# Point defects in crystals that contain oxygen: maximum shift of a host atom, gap between filled and empty levels and outward shift of the neighbours

For 10 point defects in crystals that contain oxygen, the maximum shift of a host atom, gap between filled and empty levels and outward shift of the neighbours were calculated with PBE, using the unnamed plane-wave code. The results are given in the following table.

```
crystal    crystal structure                                                                 defect  max. shift of a host atom (Å)  gap between filled and empty levels (eV)  mean outward shift of neighbours (Å)
WO3                   P4/nmm                                            W vacancy, cell of 31 atoms                          0.864                                       0.0                                -0.126
SrMn2O4               I4_1/a                                           Sr vacancy, cell of 27 atoms                          0.670                                       0.5                                 0.225
BiFeO3                   R3c                                    Bi-on-Fe antisite, cell of 30 atoms                          0.301                                       0.4                                 0.244
LaCuO2                  R-3m  O vacancy, −1.5% biaxial strain in the (0001) plane, cell of 27 atoms                          0.284                                       1.5                                -0.284
Na2O            antifluorite                                           Na vacancy, cell of 47 atoms                          0.232                                       0.0                                 0.180
Lu2TaNbO8                 P2                              O vacancy (site 4 of 4), cell of 23 atoms                          0.209                                       0.8                                -0.148
Ag2O3                   Fdd2                              O vacancy (2-fold site), cell of 29 atoms                          0.159                                       0.3                                -0.132
HfTi3O8                 Immm                      Hf-on-Ti antisite (site 2 of 2), cell of 36 atoms                          0.121                                       2.1                                 0.086
ZrO2                  Pca2_1                              O vacancy (4-fold site), cell of 23 atoms                          0.089                                       1.1                                 0.001
InAu7O4                 C2/m                             Au vacancy (site 4 of 4), cell of 35 atoms                          0.089                                       0.0                                -0.016
```

The maximum shift of a host atom does not follow the outward shift of the neighbours in any evident way here.